The table below lists the minimum direct gaps of 13 crystals that contain oxygen, calculated with rVV10 in VASP. We did not relax the structures with the same method: that step was done with PBEsol. Keep in mind that the mean atomic mass comes from the formula alone, not from the calculations.

| crystal | structure | mean atomic mass (u) | minimum direct gap (eV) |
|---|---|---|---|
| Ba2HfO4 | I4/mmm | 73.88 | 3.53 |
| ZnCdSn2O6 | R3 | 51.12 | 1.29 |
| Zr3HfO8 | I-42m | 48.35 | 4.23 |
| ScAgO2 | P6_3/mmc | 46.21 | 2.74 |
| K2TaNbO6 | Pm | 44.80 | 2.23 |
| TaVO5 | I4mm | 44.56 | 0.18 |
| MgZnSn2O6 | R3 | 42.31 | 2.03 |
| BaSrTi2O6 | Cm | 41.67 | 2.09 |
| BaSrTi2O6 | Pm | 41.67 | 2.29 |
| Mg2CdO3 | Immm | 34.84 | 2.52 |
| AlCuO2 | R-3m | 30.63 | 2.64 |
| TiO2 | P6_222 | 26.62 | 3.50 |
| Al2O3 | R3m | 20.39 | 4.13 |

For these crystals, knowing the minimum direct gap tells you little about the mean atomic mass. Zr3HfO8 has the largest minimum direct gap in the table, 4.23 eV, and TaVO5 the smallest, 0.18 eV.